The calculations used PBEsol as implemented in FLEUR. They were carried out for 11 crystals that contain palladium. The table gives the resulting density of states near the Fermi level and Fermi velocity. The geometries come from a prior relaxation with PBE. The mean atomic mass was taken from the formula. The calculations do not affect it.

```
crystal   structure  DOS within 0.2 eV of the Fermi level (states/eV per atom)  mean atomic mass (u)  mean Fermi velocity (×10⁵ m/s)
TiCo2Pd        P4mm                                                      1.143                 68.04                           2.093
Mn2ZnPd      P4/mmm                                                      0.626                 70.42                           4.320
Fe2Pd          Fmmm                                                      0.872                 72.70                           3.338
MnFePd2       I-4m2                                                      0.738                 80.91                           3.255
MnCuPd2        Pmmm                                                      0.401                 82.83                           4.916
PdWSi          I4mm                                                      0.922                106.12                           3.206
Ag3Pd        I4/mmm                                                      0.297                107.51                           9.833
Zn2AuPd     Heusler                                                      0.324                108.54                          11.049
Pd3Pt    Cu3Au type                                                      1.988                128.59                           2.671
PdPtTe2       P-3m1                                                      0.521                139.18                           5.613
PdPt           R-3m                                                      1.946                150.75                           3.330
```

Where the density of states near the Fermi level is higher, the Fermi velocity is mostly lower. PdPt does not fit this pattern when set beside PdWSi. Its density of states near the Fermi level is higher, 1.946 states/eV per atom against 0.922 states/eV per atom. Its Fermi velocity is higher, 3.330 ×10⁵ m/s against 3.206 ×10⁵ m/s. The highest Fermi velocity in the table belongs to Zn2AuPd, with 11.049 ×10⁵ m/s. The lowest belongs to TiCo2Pd, with 2.093 ×10⁵ m/s.